**Computed minimum direct gaps for a set of crystals of space group R3m**

This table gives minimum direct gaps for 6 crystals of space group R3m. The values are not measured. They were calculated with WC, using FLEUR. The crystal structures were relaxed beforehand with a different method, PBE. Unlike the other columns, the mean atomic mass is fixed by the formula and needs no calculation.

| crystal | minimum direct gap (eV) | mean atomic mass (u) |
|---|---|---|
| GeTe | 0.75 | 100 |
| Zr2Co2SbAs | 1.07 | 83 |
| InBN2 | 0.76 | 38 |
| KNbO3 | 3.31 | 36 |
| NaNbO3 | 3.38 | 33 |
| LiNbO3 | 3.69 | 30 |

Crystals with a higher mean atomic mass mostly have a smaller minimum direct gap. This is a tendency, not a strict rule. Compare Zr2Co2SbAs and InBN2. Zr2Co2SbAs has the higher mean atomic mass, 83 u against 38 u. Its minimum direct gap, however, is larger: 1.07 eV against 0.76 eV. If we take the 3 crystals that contain niobium, their average minimum direct gap is 3.46 eV. The remaining crystals average 0.86 eV. The minimum direct gap is largest for LiNbO3, at 3.69 eV, and smallest for GeTe, at 0.75 eV.